Ionisation energy, surface energy and minimum direct gap across films with (10-10) faces

Each row is one of 8 films with (10-10) faces, with its calculated ionisation energy, surface energy and minimum direct gap. The method was r2SCAN, and the program was GPAW.

| crystal | crystal structure | film | ionisation energy (eV) | surface energy (J/m²) | minimum direct gap (eV) |
|---|---|---|---|---|---|
| AlInO3(10-10) | P6_3/mmc | 5.7 Å | 6.2 | 1.0 | 2.1 |
| CsCdBr3(10-10) | P6_3/mmc | 19.8 Å | 6.1 | 0.1 | 3.7 |
| HgSe(10-10) | P3_121 | 13.5 Å | 6.0 | 0.3 | 1.4 |
| ZnSe(10-10) | P6_3mc | 10.3 Å | 5.8 | 0.5 | 1.9 |
| AlAs(10-10) | wurtzite | 10.5 Å | 5.6 | 0.8 | 2.1 |
| CdTe(10-10) | wurtzite | 7.9 Å | 5.6 | 0.2 | 1.8 |
| GaAs(10-10) | wurtzite | 6.9 Å | 5.2 | 0.6 | 1.6 |
| GaSb(10-10) | wurtzite | 15.2 Å | 4.7 | 0.5 | 0.9 |

At the top for surface energy stands AlInO3(10-10), with 1.0 J/m². At the bottom stands CsCdBr3(10-10), with 0.1 J/m². Here the surface energy of a crystal does not help to predict its minimum direct gap.